The table below lists the formation energy, Young's modulus and mean nearest-neighbour distance of 21 crystals of space group P4/mmm, all calculated with PET-MAD-S 1.6 in UPET 0.3.1.

```
crystal	formation energy (eV/atom)	Young's modulus (GPa)	mean nearest-neighbour distance (Å)
In2CN	0.7565	211.1	2.35
HgGeTeS	-0.0011	77.9	2.87
InAg2Au	-0.0995	49.8	2.92
TiMo3	-0.1209	198.2	2.73
HgSnTeS	-0.1393	57.0	2.85
TiTaAl2	-0.3709	127.7	2.82
LuAlIn2	-0.3943	89.8	3.10
Al2CuIr	-0.6386	212.0	2.58
Sc6GaBiC2	-0.8514	172.8	2.43
Al5InN6	-1.1023	407.0	1.99
LiCuCl2	-1.2519	46.7	2.54
LaYSb2	-1.4262	79.0	3.19
Cs2LiAsBr6	-1.4659	28.2	2.85
AlCdS2F	-1.4776	134.5	2.26
Sc2PBr3	-1.5991	95.9	2.66
Rb2LiBiCl6	-1.7593	29.7	2.80
Ca2SnPCl3	-1.7607	54.0	2.80
Sc5InN6	-1.8371	356.3	2.23
CaMgS2	-2.0238	112.9	2.74
Cs5ICl4	-2.0913	16.1	3.53
BaSrLi2Br6	-2.1588	46.6	2.77
```

The Young's modulus spans from 16.1 GPa for Cs5ICl4 up to 407.0 GPa for Al5InN6. Where the mean nearest-neighbour distance is larger, the Young's modulus is mostly lower. Compared with LiCuCl2, TiTaAl2 has the larger mean nearest-neighbour distance (2.82 Å against 2.54 Å). Even so, its Young's modulus is higher: 127.7 GPa against 46.7 GPa. Further, the Young's modulus of LuAlIn2 (89.8 GPa) is higher than that of BaSrLi2Br6 (46.6 GPa), even though LuAlIn2 has the larger mean nearest-neighbour distance of the two, with 3.10 Å against 2.77 Å. Close in mean nearest-neighbour distance (2.26 Å and 2.23 Å), the crystals AlCdS2F and Sc5InN6 are far apart in Young's modulus, at 134.5 GPa and 356.3 GPa. The 3 crystals that contain nitrogen have a mean Young's modulus of 324.8 GPa, the others one of 90.5 GPa.